## Data on electron affinity and ionisation energy for sheets that contain selenium

Using GPAW 26.7.0 with HSE06@PBE, we calculated the electron affinity and ionisation energy of 20 sheets that contain selenium, and the results are collected in the table. Structures used here were relaxed beforehand with PBEsol.

| crystal | electron affinity (eV) | ionisation energy (eV) |
|---|---|---|
| Sb4Se5S | 4.59 | 5.522 |
| InSbTeSe2 | 4.94 | 5.692 |
| GaIn5Te2Se4 | 3.97 | 6.075 |
| WMoTe2Se2 | 3.23 | 5.002 |
| As4Se5S | 4.25 | 5.510 |
| ZrHf2SeS5 | 4.75 | 6.546 |
| HfW2Se3S3 | 5.07 | 5.847 |
| W3MoSe8 | 3.20 | 5.271 |
| ZrHf2Se4S2 | 4.67 | 6.074 |
| GeSnSe2 | 3.10 | 4.574 |
| ZrPtSn2Se4S4 | 5.22 | 6.287 |
| Bi4Se5S | 4.82 | 6.198 |
| W2MoSe6 | 3.20 | 5.293 |
| SnSe2 | 5.02 | 6.410 |
| MgIn2Se4 | 4.19 | 5.842 |
| HfSn3Se8 | 5.56 | 6.461 |
| In2Se5 | 3.94 | 5.909 |
| MgBi2Se4 | 4.04 | 5.382 |
| Zr3PtSe8 | 4.74 | 5.709 |
| Sb2TeSe2 | 4.07 | 5.208 |

At 5.56 eV, the electron affinity of HfSn3Se8 is the largest listed. GeSnSe2 sits at the other end with 3.10 eV. Sorting by ionisation energy shows a tendency: the higher the ionisation energy, the larger the electron affinity, with some departures. Consider GaIn5Te2Se4 and InSbTeSe2. Although the ionisation energy of GaIn5Te2Se4 is higher (6.075 eV against 5.692 eV), its electron affinity is smaller: 3.97 eV against 4.94 eV. The comparison of In2Se5 with Sb4Se5S runs against the tendency too: ionisation energy is 5.909 eV for In2Se5 and 5.522 eV for Sb4Se5S, so In2Se5 has the higher ionisation energy, but electron affinity is 3.94 eV for In2Se5 and 4.59 eV for Sb4Se5S, which makes it smaller for In2Se5. For HfW2Se3S3 and In2Se5, the ionisation energy hardly differs (5.847 eV against 5.909 eV), while the electron affinity does (5.07 eV against 3.94 eV). Splitting the table, the 3 crystals that contain molybdenum average 3.21 eV in electron affinity, while the others average 4.53 eV.